### Computed elastic constant C13, minimum optical phonon frequency and elastic constant C44 of some crystals of space group R3m

The table below lists the elastic constant C13, minimum optical phonon frequency and elastic constant C44 of 13 crystals of space group R3m, as calculated with PET-OMat-S in UPET 0.3.1.

| crystal | C13 (GPa) | min. optical phonon at Γ (cm⁻¹) | C44 (GPa) |
|---|---|---|---|
| GdB3C3 | 153 | 140.03 | 54.2 |
| ZrTaSiC | 123 | 132.76 | 12.8 |
| Hf2Ti2N3 | 122 | 63.40 | 64.4 |
| Co2Pt2SnSb | 107 | 36.50 | 9.0 |
| HfFe2MoSb2 | 99 | 115.25 | 78.4 |
| ZnRuP2 | 73 | 52.19 | 0.6 |
| Mn2NiAgSb2 | 63 | 59.28 | 28.7 |
| GaB3As2N2 | 55 | 104.10 | 95.5 |
| In5B2As3P4 | 40 | 28.13 | 26.9 |
| Mg2Cd3SeS4 | 35 | 29.80 | 15.4 |
| Al2In3AsP4 | 34 | 37.86 | 30.2 |
| Mg2Zn5CdSe8 | 31 | 21.16 | 18.5 |
| Al2In3SbAs4 | 29 | 30.04 | 24.3 |

By and large, elastic constant C13 and minimum optical phonon frequency rise together in this table, with a higher elastic constant C13 usually meaning a higher minimum optical phonon frequency. The tendency has exceptions. One is Co2Pt2SnSb, which has a higher elastic constant C13 than GaB3As2N2 (107 GPa against 55 GPa) but a minimum optical phonon frequency of 36.50 cm⁻¹, lower than the 104.10 cm⁻¹ of GaB3As2N2. A similar departure is seen with Hf2Ti2N3 and HfFe2MoSb2. The elastic constant C13 of Hf2Ti2N3 is higher than that of HfFe2MoSb2, 122 GPa against 99 GPa, but its minimum optical phonon frequency, 63.40 cm⁻¹, is lower than that of HfFe2MoSb2, which is 115.25 cm⁻¹. Looking down the column for minimum optical phonon frequency, we find the highest value for GdB3C3 (140.03 cm⁻¹) and the lowest for Mg2Zn5CdSe8 (21.16 cm⁻¹).

The calculations leave open whether each of these crystals can be made, and some of them have so far existed only on paper.